## Calculated outward shift of the neighbours, defect formation energy and maximum shift of a host atom of point defects in crystals that contain selenium

The outward shift of the neighbours, defect formation energy and maximum shift of a host atom given here for 6 point defects in crystals that contain selenium come from MACE-MPA-0+D3(BJ) calculations in MACE 0.3.16.

| crystal | crystal structure | defect | mean outward shift of neighbours (Å) | defect formation energy (eV) | max. shift of a host atom (Å) |
|---|---|---|---|---|---|
| Ga3InSe4 | P2_1/m | In vacancy, cell of 31 atoms | −0.43 | 2.13 | 1.381 |
| ZrHf2Se6 | C2/m | Se vacancy (next to 1 Hf and 2 Zr), cell of 26 atoms | 0.25 | 2.57 | 0.289 |
| MoSeS | P3m1 | Se vacancy (site 1 of 4), cell of 35 atoms | −0.01 | 2.63 | 0.112 |
| AlGaCu2Se4 | I-4 | Cu-on-Al antisite, cell of 40 atoms | −0.03 | 1.85 | 0.073 |
| La3CuGeSe7 | P6_3 | Ge-on-Se antisite (site 2 of 3), cell of 24 atoms | −0.06 | 3.20 | 0.064 |
| InSbTe2Se | R3m | Te-on-Se antisite (3-fold site), cell of 30 atoms | 0.06 | 0.20 | 0.061 |

The defect formation energy shows no clear dependence on the outward shift of the neighbours in these data. The Ge-on-Se antisite in La3CuGeSe7 has the highest defect formation energy in the table (3.20 eV), the Te-on-Se antisite in InSbTe2Se the lowest defect formation energy (0.20 eV). Defect energies are for neutral defects, with atoms exchanged with the pure elements.